We ran PBEsol calculations in Quantum ESPRESSO 7.5 for 12 crystals of space group Fm-3m that contain oxygen. The table shows the resulting band gap, density and lattice parameter a. The column for mean atomic mass comes from the formula alone.

```
crystal	mean atomic mass (u)	band gap (eV)	density (g/cm³)	a (Å)
Na2NbVO6	28.6	0.6	4.231	7.6556
NaW2O6	54.1	0.0	7.199	7.6574
Sr2AlBiO6	50.7	0.2	6.721	7.9436
Sr2HfTiO6	49.8	2.6	6.471	7.9937
La2HfZnO6	61.8	1.8	7.926	8.0294
Ba2LiOsO6	56.8	0.0	7.233	8.0488
LaPb2PO6	68.0	2.0	8.551	8.0845
LiHf2BiO6	66.9	1.0	8.316	8.1142
ZrHfCd2O6	59.1	0.0	7.245	8.1502
Sr2TaInO6	56.7	4.3	6.955	8.1506
K2NbBiO6	47.6	0.4	5.832	8.1545
MgZn7O8	38.1	1.1	6.545	8.5224
```

The largest lattice parameter a in the table belongs to MgZn7O8, at 8.5224 Å. The smallest belongs to Na2NbVO6, at 7.6556 Å. Sorting by lattice parameter a does not bring any clear order into the band gap.

With PBEsol, calculated band gaps usually come out below the measured values. Not every crystal here is known to be makeable. Calculations like these cannot settle that. Some exist only on paper.